We calculated net spin moment per atom, Fermi velocity and degree of spin polarisation near the Fermi level for 13 crystals that contain tin with PBEsol, running GPAW. The values follow.

| crystal | structure | net moment per atom (μB) | mean Fermi velocity (×10⁵ m/s) | degree of spin polarisation (%) |
|---|---|---|---|---|
| MnRh2Sn | Heusler | 1.2 | 4.1 | 2 |
| MnAgPtSn | F-43m | 1.0 | 6.3 | 7 |
| FeOs2Sn | Heusler | 1.0 | 3.0 | 27 |
| FeRh2Sn | Heusler | 0.9 | 1.9 | 69 |
| MnCoSn2 | Heusler | 0.7 | 2.1 | 53 |
| CoAu2Sn | Heusler | 0.4 | 2.7 | 62 |
| CoCu2Sn | P-6m2 | 0.3 | 2.2 | 63 |
| Co2AuSn | P4/mmm | 0.3 | 2.0 | 64 |
| VGe2Sn | P-4m2 | 0.2 | 2.3 | 80 |
| VFe2Sn | Heusler | 0.2 | 1.4 | 75 |
| CoCu2Sn | P4mm | 0.2 | 3.9 | 15 |
| CoCuAgSn | F-43m | 0.2 | 4.6 | 32 |
| CoNiCuSn | F-43m | 0.1 | 3.5 | 24 |

Broadly, degree of spin polarisation near the Fermi level falls as Fermi velocity rises. The tendency fails for VGe2Sn and Co2AuSn: Fermi velocity 2.3 ×10⁵ m/s against 2.0 ×10⁵ m/s, degree of spin polarisation near the Fermi level 80 % against 64 %. The crystal with the higher Fermi velocity, VGe2Sn, has the higher degree of spin polarisation near the Fermi level.